Calculated change in volume per atom and density of states near the Fermi level for point defects in crystals that contain zirconium

This table contains 10 point defects in crystals that contain zirconium with their change in volume per atom and density of states near the Fermi level, calculated with PBEsol in VASP 6.6.1.

<table>
<tr><th>crystal</th><th>crystal structure</th><th>defect</th><th>change in volume (%)</th><th>DOS within 0.4 eV of the Fermi level (states/eV per atom)</th></tr>
<tr><td>ZrAlNi</td><td>P-62m</td><td>16.7% Au</td><td>2.91</td><td>0.655</td></tr>
<tr><td>ZrCo2Si2</td><td>I4/mmm</td><td>25% Fe</td><td>0.54</td><td>0.613</td></tr>
<tr><td>ZrTe</td><td>NiAs type</td><td>Pb-doped, cell of 36 atoms</td><td>2.31</td><td>0.481</td></tr>
<tr><td>ZrTi3N4</td><td>Pm-3m</td><td>Pb-doped, cell of 32 atoms</td><td>2.05</td><td>0.399</td></tr>
<tr><td>ZrHf2TiSi4</td><td>Pm</td><td>25% Y, +4.5% biaxial strain in the (001) plane</td><td>1.99</td><td>0.375</td></tr>
<tr><td>ZrTa5C6</td><td>P-3m1</td><td>16.7% B</td><td>1.38</td><td>0.308</td></tr>
<tr><td>Zr4HfN5</td><td>R-3m</td><td>8.33% Sn</td><td>1.04</td><td>0.307</td></tr>
<tr><td>ZrHfN2</td><td>P-6m2</td><td>5.56% O, −1.2% biaxial strain in the (0001) plane</td><td>0.11</td><td>0.263</td></tr>
<tr><td>ZrN</td><td>Cmcm</td><td>12.5% C, −1.5% biaxial strain in the (11-20) plane</td><td>0.58</td><td>0.249</td></tr>
<tr><td>ZrC</td><td>rock salt</td><td>6.25% Ta</td><td>-1.06</td><td>0.171</td></tr>
</table>

Of all entries, ZrAlNi with 16.7% Au has the largest change in volume per atom, at 2.91 %, and ZrC with 6.25% Ta the smallest, at -1.06 %. The data show a general tendency for change in volume per atom to increase as density of states near the Fermi level increases. One exception: density of states near the Fermi level is 0.613 states/eV per atom for ZrCo2Si2 with 25% Fe and 0.375 states/eV per atom for ZrHf2TiSi4 with 25% Y, while change in volume per atom is 0.54 % for ZrCo2Si2 with 25% Fe and 1.99 % for ZrHf2TiSi4 with 25% Y, so the change in volume per atom of ZrCo2Si2 with 25% Fe is smaller despite its higher density of states near the Fermi level.